## Densities of states near the Fermi level across crystals that contain germanium

I ran revPBE calculations in GPAW for 8 crystals that contain germanium. The table gives their densities of states near the Fermi level. The structures were not relaxed with the method used here. That step was done with LDA. The mean atomic mass column comes straight from the formula, not from any calculation.

| crystal | DOS within 0.2 eV of the Fermi level (states/eV per atom) | mean atomic mass (u) |
|---|---|---|
| Si3GeSnC3 (P3m1) | 0.1 | 39 |
| ZnCr6GeC2 (P4/mmm) | 1.0 | 47 |
| Si2Ge3C (Imm2) | 0.1 | 48 |
| Mn6ZnGeC2 (P4/mmm) | 0.7 | 49 |
| ZnCo6GeC2 (P4/mmm) | 0.6 | 52 |
| CaCdGe (P-62m) | 0.1 | 75 |
| GaGeSbSe4 (I-4m2) | 0.3 | 83 |
| GaGeSbTe4 (I-4m2) | 0.5 | 111 |

Knowing the density of states near the Fermi level of a crystal here tells you little about its mean atomic mass. The 3 crystals that contain zinc have a mean density of states near the Fermi level of 0.8 states/eV per atom. The others average 0.2 states/eV per atom.